For 6 crystals that contain strontium, the table gives the elastic constant C12, longitudinal speed of sound, elastic constant C13 and transverse speed of sound as we calculate them with SevenNet-l3i5, using SevenNet.

```
crystal,structure,C12 (GPa),longitudinal speed of sound (km/s),C13 (GPa),transverse speed of sound (km/s)
SrMnTeO6,P312,88,5.45,45.7,2.935
SrZrAl2O6,P4/mmm,142,8.00,114.0,4.612
Sr2AlBiO6,P4/mmm,65,6.16,59.4,3.670
Sr4ZrO6,R-3c,61,5.37,47.1,2.974
Sr3ZrRuO7,I4mm,63,6.40,80.2,3.481
Ba2SrTi3O9,P-3m1,99,7.25,91.8,4.194
```

- As a tendency, the table pairs a higher elastic constant C12 with a higher longitudinal speed of sound.
- SrMnTeO6 and Sr3ZrRuO7 go against this tendency. The elastic constant C12 of SrMnTeO6 is higher (88 GPa against 63 GPa), yet its longitudinal speed of sound is lower (5.45 km/s against 6.40 km/s).
- The elastic constant C12 is highest for SrZrAl2O6, at 142 GPa, and lowest for Sr4ZrO6, at 61 GPa.